**Values of minimum direct gap and formation energy for crystals that contain silicon**

The following 8 crystals that contain silicon are shown with minimum direct gap and formation energy. The calculations used PBE and were run in Quantum ESPRESSO. The mean atomic mass needs no calculation. The formula alone fixes it.

<table>
<tr><th>crystal</th><th>structure</th><th>mean atomic mass (u)</th><th>minimum direct gap (eV)</th><th>formation energy (eV/atom)</th></tr>
<tr><td>Si2Ge3Sn</td><td>Pmn2_1</td><td>65.46</td><td>0.235</td><td>0.06</td></tr>
<tr><td>Si3Ge</td><td>Imm2</td><td>39.22</td><td>0.404</td><td>0.03</td></tr>
<tr><td>Si7Ge</td><td>Cmm2</td><td>33.65</td><td>0.414</td><td>0.11</td></tr>
<tr><td>Ti3Pt3SiGe2</td><td>P3m1</td><td>100.24</td><td>1.328</td><td>−0.89</td></tr>
<tr><td>SiGeC14</td><td>Imm2</td><td>16.80</td><td>1.555</td><td>0.55</td></tr>
<tr><td>Sc2CdSi2O8</td><td>P-3c1</td><td>29.73</td><td>3.770</td><td>−2.75</td></tr>
<tr><td>HfSiO4</td><td>I4_1/a</td><td>45.10</td><td>5.060</td><td>−3.11</td></tr>
<tr><td>SiO2</td><td>Cc</td><td>20.03</td><td>5.567</td><td>−2.80</td></tr>
</table>

A larger minimum direct gap goes with a lower formation energy in most cases here. One exception is SiGeC14 against Si3Ge. SiGeC14 has the larger minimum direct gap (1.555 eV against 0.404 eV), but its formation energy is higher: 0.55 eV/atom against 0.03 eV/atom. The minimum direct gap ranges from 0.235 eV for Si2Ge3Sn to 5.567 eV for SiO2. The table can be split by whether the crystals contain germanium. The 5 that do have a mean minimum direct gap of 0.787 eV. The others have a mean of 4.799 eV.